Calculations with SevenNet-l3i5 in SevenNet gave the elastic constant C11, bulk modulus and elastic constant C44 of the 10 crystals that contain palladium listed here.

| crystal | C11 (GPa) | bulk modulus (GPa) | C44 (GPa) |
|---|---|---|---|
| InPd (CsCl type) | 115.21 | 115.0 | 24 |
| CoPd2RuGe2 (P-6m2) | 255.80 | 210.8 | 20 |
| Pd4Si3Ge (R3) | 206.93 | 171.3 | 8 |
| Mn2Ag3Pd3 (I4mm) | 134.82 | 108.4 | 45 |
| AlPd7 (I4/mmm) | 207.46 | 178.3 | 74 |
| Pd3Ir (Cu3Au type) | 262.97 | 212.7 | 94 |
| BaPd2AsP (P4mm) | 122.28 | 59.7 | 17 |
| PdPtGe (P-62m) | 198.91 | 157.7 | 21 |
| Pd3Bi2O2 (R-3m) | 117.06 | 86.3 | 29 |
| CuPd2Ge (Heusler) | 145.79 | 145.1 | 47 |

The table showed a tendency for crystals of higher bulk modulus to have a higher elastic constant C11. The tendency did not hold for InPd and BaPd2AsP. With a higher bulk modulus (115.0 GPa against 59.7 GPa), InPd nevertheless had the lower elastic constant C11 of the two (115.21 GPa against 122.28 GPa). Taken separately, the 4 crystals that contain germanium averaged 171.2 GPa in bulk modulus, while the others averaged 126.7 GPa.